**Comparing crystals of space group R3m that contain phosphorus by bulk modulus, volume per atom, elastic constant C33 and maximum zone-centre phonon frequency without LO shift**

Below are 13 crystals of space group R3m that contain phosphorus with their bulk modulus, volume per atom, elastic constant C33 and maximum zone-centre phonon frequency without LO shift, as calculated in MACE 0.3.16 with MACE-MPA-0.

```json
[
  {"crystal": "B5P4N", "bulk modulus (GPa)": 172.59, "volume per atom (Å³)": 10.50, "C33 (GPa)": 374.48, "max. phonon at Γ, no LO shift (cm⁻¹)": 810},
  {"crystal": "GaB6P7", "bulk modulus (GPa)": 130.64, "volume per atom (Å³)": 12.55, "C33 (GPa)": 283.68, "max. phonon at Γ, no LO shift (cm⁻¹)": 611},
  {"crystal": "NbVPC", "bulk modulus (GPa)": 183.81, "volume per atom (Å³)": 12.61, "C33 (GPa)": 243.03, "max. phonon at Γ, no LO shift (cm⁻¹)": 522},
  {"crystal": "B5Sb2AsP2", "bulk modulus (GPa)": 139.78, "volume per atom (Å³)": 14.82, "C33 (GPa)": 276.58, "max. phonon at Γ, no LO shift (cm⁻¹)": 559},
  {"crystal": "GaBAsP", "bulk modulus (GPa)": 89.36, "volume per atom (Å³)": 17.21, "C33 (GPa)": 203.89, "max. phonon at Γ, no LO shift (cm⁻¹)": 456},
  {"crystal": "Ga5P4N", "bulk modulus (GPa)": 82.00, "volume per atom (Å³)": 19.01, "C33 (GPa)": 160.26, "max. phonon at Γ, no LO shift (cm⁻¹)": 528},
  {"crystal": "Al5As2P2N", "bulk modulus (GPa)": 90.77, "volume per atom (Å³)": 19.57, "C33 (GPa)": 190.71, "max. phonon at Γ, no LO shift (cm⁻¹)": 671},
  {"crystal": "Al5B2As5P2", "bulk modulus (GPa)": 84.55, "volume per atom (Å³)": 19.93, "C33 (GPa)": 168.07, "max. phonon at Γ, no LO shift (cm⁻¹)": 497},
  {"crystal": "Al4As3P", "bulk modulus (GPa)": 87.21, "volume per atom (Å³)": 22.66, "C33 (GPa)": 154.48, "max. phonon at Γ, no LO shift (cm⁻¹)": 410},
  {"crystal": "Ga5As4P", "bulk modulus (GPa)": 68.85, "volume per atom (Å³)": 23.05, "C33 (GPa)": 132.81, "max. phonon at Γ, no LO shift (cm⁻¹)": 345},
  {"crystal": "Al2In3As2P3", "bulk modulus (GPa)": 69.66, "volume per atom (Å³)": 25.19, "C33 (GPa)": 125.14, "max. phonon at Γ, no LO shift (cm⁻¹)": 409},
  {"crystal": "In4As3P", "bulk modulus (GPa)": 56.49, "volume per atom (Å³)": 28.90, "C33 (GPa)": 99.95, "max. phonon at Γ, no LO shift (cm⁻¹)": 302},
  {"crystal": "In4BiSbP2", "bulk modulus (GPa)": 45.15, "volume per atom (Å³)": 31.96, "C33 (GPa)": 65.59, "max. phonon at Γ, no LO shift (cm⁻¹)": 278}
]
```

There is a rough trend that the elastic constant C33 is higher where the maximum zone-centre phonon frequency without LO shift is higher. Ga5P4N and GaBAsP do not follow this. The maximum zone-centre phonon frequency without LO shift of Ga5P4N is higher (528 cm⁻¹ versus 456 cm⁻¹), but its elastic constant C33 of 160.26 GPa is lower than the 203.89 GPa of GaBAsP. Al5As2P2N and NbVPC also go against the trend: the maximum zone-centre phonon frequency without LO shift of Al5As2P2N is higher (671 cm⁻¹ against 522 cm⁻¹), yet its elastic constant C33 is lower (190.71 GPa against 243.03 GPa). The mean maximum zone-centre phonon frequency without LO shift is 670 cm⁻¹ for the 3 crystals that contain nitrogen and 439 cm⁻¹ for all other crystals in the table. The maximum zone-centre phonon frequency without LO shift ranges from 278 cm⁻¹ for In4BiSbP2 up to 810 cm⁻¹ for B5P4N.